## Point defects in crystals that contain niobium: distance to the site's neighbours, gap between filled and empty levels, change in volume per atom and substitution energy

Below are distance to the site's neighbours, gap between filled and empty levels, change in volume per atom and substitution energy for 8 point defects in crystals that contain niobium. The values were computed with PBE, using Quantum ESPRESSO.

<table>
<tr><th>crystal</th><th>crystal structure</th><th>defect</th><th>mean distance to neighbours (Å)</th><th>gap between filled and empty levels (eV)</th><th>change in volume (%)</th><th>substitution energy (eV)</th></tr>
<tr><td>LiNbO3</td><td>R-3</td><td>Na-doped, cell of 40 atoms</td><td>2.33</td><td>3.97</td><td>2.2</td><td>0.41</td></tr>
<tr><td>Y2TaNbO8</td><td>C2</td><td>La-doped, cell of 24 atoms</td><td>2.48</td><td>3.70</td><td>3.1</td><td>0.35</td></tr>
<tr><td>Ba3SrNb2O9</td><td>P-3m1</td><td>Ta-doped, cell of 30 atoms</td><td>1.92</td><td>3.04</td><td>-0.2</td><td>-0.61</td></tr>
<tr><td>NbBiO4</td><td>P2/c</td><td>Ta-doped, cell of 24 atoms</td><td>2.02</td><td>2.33</td><td>0.4</td><td>-0.57</td></tr>
<tr><td>NbP</td><td>Imm2</td><td>Si-doped, −3% biaxial strain in the (100) plane, cell of 36 atoms</td><td>2.55</td><td>0.00</td><td>0.3</td><td>1.60</td></tr>
<tr><td>LaNbO4</td><td>I4_1/a</td><td>Ba-doped, cell of 24 atoms</td><td>2.70</td><td>0.00</td><td>3.9</td><td>4.37</td></tr>
<tr><td>KNbSe2</td><td>P6_3/mmc</td><td>Br-doped, −2% biaxial strain in the (0001) plane, cell of 32 atoms</td><td>2.74</td><td>0.00</td><td>0.9</td><td>1.45</td></tr>
<tr><td>Nb6AsP5</td><td>Cm</td><td>Ti-doped, cell of 36 atoms</td><td>2.55</td><td>0.00</td><td>-0.2</td><td>-0.19</td></tr>
</table>

As a tendency, distance to the site's neighbours is smaller in crystals whose gap between filled and empty levels is larger. The tendency does not hold for Na-doped LiNbO3 and Ta-doped Ba3SrNb2O9. Although the gap between filled and empty levels of Na-doped LiNbO3 (3.97 eV) is larger than that of Ta-doped Ba3SrNb2O9 (3.04 eV), its distance to the site's neighbours (2.33 Å) is larger than that of Ta-doped Ba3SrNb2O9 (1.92 Å). Mean gap between filled and empty levels: 2.61 eV for the 5 crystals that contain oxygen, 0.00 eV for the rest. The defects are neutral. Energies refer to atoms exchanged with the pure elements.